The table lists the minimum direct gap and volume per atom of 9 crystals of four elements, calculated with r2SCAN in VASP 6.6.1.

```
crystal      structure  minimum direct gap (eV)  volume per atom (Å³)
LiAl2AgO4        P-6m2                     3.61                  10.4
BaHfSO2         P4/mmm                     2.90                  17.9
ZrHfSn2O6       P4/mmm                     2.12                  14.1
Ag2SnBr4Cl2     I4/mmm                     1.63                  27.1
KScTi2O6         Fm-3m                     1.51                  11.4
AlGa3In2As6         Cm                     0.69                  24.6
AlGaIn2Sb4        Pmm2                     0.44                  32.1
Al3Ga4InSb8        R3m                     0.38                  29.9
Cd3HgTe3S           Pm                     0.24                  32.8
```

Cd3HgTe3S has the largest volume per atom in the table (32.8 Å³), and LiAl2AgO4 has the smallest volume per atom (10.4 Å³). A larger minimum direct gap mostly goes with a smaller volume per atom.

BaHfSO2 has a larger minimum direct gap than KScTi2O6, 2.90 eV against 1.51 eV, but a larger volume per atom, 17.9 Å³ against 11.4 Å³. This runs against the trend. The 4 crystals that contain oxygen have a mean volume per atom of 13.4 Å³. For the others, the mean is 29.3 Å³.